Below are the maximum zone-centre phonon frequency without LO shift and estimated Vickers hardness of 14 crystals that contain gallium, as calculated using PET-OMat-S in UPET.

\begin{tabular}{lrrr}
\hline
crystal & structure & max. phonon at Γ, no LO shift (cm⁻¹) & estimated Vickers hardness (GPa) \\
\hline
GaIn7Sb7As & R3m & 194 & 2.6 \\
AlGaIn2Sb4 & R3m & 300 & 3.2 \\
AlGaInSb3 & Imm2 & 306 & 3.5 \\
Ga2InSb2As & Imm2 & 232 & 4.0 \\
AlGa5Sb3P3 & R3 & 403 & 4.5 \\
AlGa4Sb5 & Imm2 & 308 & 4.5 \\
Al5GaSb3As3 & P3m1 & 358 & 4.8 \\
Ga3InSbP3 & Pmm2 & 345 & 5.2 \\
AlGa4As5 & I-4 & 334 & 5.9 \\
Al4GaAs5 & Cm & 360 & 6.0 \\
AlGa3In2P6 & Cm & 418 & 6.1 \\
AlGa2As2N & Imm2 & 446 & 7.5 \\
Ga5In3N8 & P3m1 & 675 & 12.0 \\
GaB3P4 & P-43m & 697 & 14.7 \\
\hline
\end{tabular}

The maximum zone-centre phonon frequency without LO shift ranges from 194 cm⁻¹ for GaIn7Sb7As to 697 cm⁻¹ for GaB3P4. On the whole, crystals with a higher estimated Vickers hardness also have a higher maximum zone-centre phonon frequency without LO shift. AlGa4As5 and AlGa5Sb3P3 are an exception: the estimated Vickers hardness of AlGa4As5 is higher (5.9 GPa against 4.5 GPa), but its maximum zone-centre phonon frequency without LO shift of 334 cm⁻¹ is lower than that of AlGa5Sb3P3 (403 cm⁻¹).